All the values in the table below come from calculations, not measurements: r2SCAN in GPAW 26.7.0 was used to work out the work function and density of states near the Fermi level of 13 films that contain gallium.

| crystal | crystal structure | film | work function (eV) | DOS within 0.2 eV of the Fermi level (states/eV per atom) |
|---|---|---|---|---|
| YGaPt(10-10) | P-62m | 12.6 Å | 3.338 | 0.6 |
| Li2GaAu(110) | F-43m | 10.9 Å | 3.882 | 0.3 |
| YGa3(111) | Cu3Au type | 12.2 Å | 3.903 | 0.3 |
| Ti3Al2Ga(100) | C2/m | 16.9 Å | 3.990 | 0.9 |
| HfGaNi(10-10) | P-62m | 11.8 Å | 4.063 | 0.5 |
| MgGaIn2(110) | I-4m2 | 8.8 Å | 4.115 | 0.4 |
| LiGa2Ir(110) | Heusler | 8.5 Å | 4.337 | 0.4 |
| Al2GaInTe3Se(010) | Immm | 8.8 Å | 4.378 | 0.4 |
| Li3Ga2(0001) | R-3m | 13.8 Å | 4.405 | 0.4 |
| ZnGaAu(10-10) | P-62m | 6.3 Å | 4.456 | 0.4 |
| GaAu(100) | Pnma | 6.1 Å | 4.470 | 0.3 |
| GaRu3(100) | I4/mmm | 5.6 Å | 4.796 | 1.5 |
| AlGaNi2(110) | Heusler | 8.1 Å | 4.831 | 0.5 |

The work function ranges from 3.338 eV for YGaPt(10-10) up to 4.831 eV for AlGaNi2(110). In this table, the work function and the density of states near the Fermi level show no clear relation to each other. The work function of GaRu3(100) is 4.796 eV, very close to the 4.831 eV of AlGaNi2(110). Their density of states near the Fermi level, on the other hand, is quite different, at 1.5 states/eV per atom and 0.5 states/eV per atom.